# Calculated effective electron mass, effective hole mass and band gap of crystals that contain nitrogen

Below we give the effective electron mass, effective hole mass and band gap for 8 crystals that contain nitrogen, as calculated with optB88-vdW in CP2K 2026.2. All calculations use structures that we first relax with PBEsol. The mean atomic mass column reflects the composition only and is not a result of the calculations.

<table>
<tr><th>crystal</th><th>structure</th><th>mean atomic mass (u)</th><th>electron mass (mₑ)</th><th>hole mass (mₑ)</th><th>band gap (eV)</th></tr>
<tr><td>SrCa3Zn2N4</td><td>Amm2</td><td>39.5</td><td>1.3</td><td>0.79</td><td>0.743</td></tr>
<tr><td>MgMoN2</td><td>P6_3/mmc</td><td>37.1</td><td>0.6</td><td>0.44</td><td>0.789</td></tr>
<tr><td>YSc2InN4</td><td>R-3m</td><td>43.7</td><td>0.4</td><td>0.42</td><td>0.751</td></tr>
<tr><td>Li9P2N</td><td>R-3m</td><td>11.5</td><td>0.4</td><td>0.95</td><td>1.174</td></tr>
<tr><td>Li9PN2</td><td>R-3m</td><td>10.1</td><td>0.4</td><td>1.12</td><td>1.185</td></tr>
<tr><td>As2PN5</td><td>Cm</td><td>31.4</td><td>0.3</td><td>1.51</td><td>1.895</td></tr>
<tr><td>YSc3InN5</td><td>Imm2</td><td>40.9</td><td>0.3</td><td>0.47</td><td>0.609</td></tr>
<tr><td>Al2GaInBN5</td><td>R3m</td><td>31.9</td><td>0.3</td><td>0.67</td><td>1.140</td></tr>
</table>

A larger band gap mostly goes with a lower mean atomic mass in this set. The trend does not hold for YSc2InN4 and SrCa3Zn2N4. Although the band gap of YSc2InN4 is larger (0.751 eV against 0.743 eV), its mean atomic mass is higher (43.7 u against 39.5 u). The table spans band gap values between 0.609 eV, for YSc3InN5, and 1.895 eV, for As2PN5. The 3 crystals that contain phosphorus have a mean band gap of 1.418 eV, and the remaining ones a mean band gap of 0.806 eV.